Table of maximum shift of a host atom, maximum gap near the Fermi level and outward shift of the neighbours for point defects in crystals that contain gallium

Calculated values, r2SCAN in VASP: maximum shift of a host atom, maximum gap near the Fermi level and outward shift of the neighbours for 8 point defects in crystals that contain gallium, one row per crystal.

| crystal | crystal structure | defect | max. shift of a host atom (Å) | max. gap near the Fermi level (eV) | mean outward shift of neighbours (Å) |
|---|---|---|---|---|---|
| LaGaO3 | R-3c | La vacancy, cell of 29 atoms | 0.14 | 3.3 | 0.14 |
| AlGaInSb2P | C222_1 | Ga vacancy, cell of 23 atoms | 0.34 | 0.4 | -0.31 |
| AlGa2InSb4 | Cm | Al-on-Ga antisite (site 1 of 2), cell of 32 atoms | 0.02 | 0.3 | 0.01 |
| AlGa2In3P6 | P3m1 | P-on-In antisite (site 2 of 3), cell of 36 atoms | 0.20 | 0.3 | -0.10 |
| GaAlSb2 | Pm | Ga vacancy (site 2 of 3), cell of 23 atoms | 0.25 | 0.6 | -0.18 |
| Al7GaSb4As4 | Cm | As-on-Sb antisite (site 2 of 4), cell of 32 atoms | 0.13 | 1.0 | -0.13 |
| Ga2O3 | Ia-3 | Ga vacancy (site 2 of 2), cell of 39 atoms | 0.20 | 3.0 | 0.18 |
| AlGa4Sb5 | Imm2 | Ga vacancy (site 1 of 2), cell of 29 atoms | 0.36 | 0.5 | -0.31 |

The maximum shift of a host atom runs from 0.02 Å for the Al-on-Ga antisite in AlGa2InSb4 up to 0.36 Å for the Ga vacancy in AlGa4Sb5. As a rough rule, a larger maximum shift of a host atom comes with a smaller outward shift of the neighbours in these crystals. The Ga vacancy in Ga2O3 and the As-on-Sb antisite in Al7GaSb4As4 do not fit the trend: maximum shift of a host atom 0.20 Å against 0.13 Å, yet outward shift of the neighbours 0.18 Å against -0.13 Å, so the outward shift of the neighbours of the Ga vacancy in Ga2O3 is larger.